Calculated shear modulus, Debye temperature and volume per atom for crystals that contain magnesium

Below you will find 11 crystals that contain magnesium with their shear modulus, Debye temperature and volume per atom, all of them computed with PBE in VASP 6.6.1.

```
crystal            shear modulus (GPa)  elastic Debye temperature (K)  volume per atom (Å³)
MgCl2 (I-42d)                     2.64                         132.34                33.057
Li2Y2MgSn (P-6m2)                25.69                         296.42                24.435
Mg7Ti (Fm-3m)                    22.75                         393.05                21.900
Mg8SiGe3 (Pm-3m)                 43.77                         464.22                21.836
Mg3ScAg4 (Im-3m)                 23.47                         248.16                19.169
LiMgPd2 (Heusler)                34.68                         305.78                14.840
CaMg2N2 (P-3m1)                  73.12                         696.42                13.394
MgGeSn2O6 (R3)                   46.79                         412.57                12.697
Mg2SnO4 (Pbam)                   76.98                         588.50                11.498
MgCu2N2 (P-3m1)                  50.49                         454.96                10.658
MgGa2O4 (Imma)                   89.42                         631.42                10.523
```

Of all the crystals here, MgCl2 has the largest volume per atom (33.057 Å³), while MgGa2O4 has the smallest (10.523 Å³). As a rule, a larger volume per atom goes with a lower shear modulus in this table, with some exceptions. This does not hold for Li2Y2MgSn and Mg7Ti. Although Li2Y2MgSn has a larger volume per atom, 24.435 Å³ against 21.900 Å³, its shear modulus of 25.69 GPa is higher than the 22.75 GPa of Mg7Ti. Although MgCu2N2 and MgGa2O4 are close in volume per atom (10.658 Å³ against 10.523 Å³), their shear moduli are well apart, at 50.49 GPa and 89.42 GPa.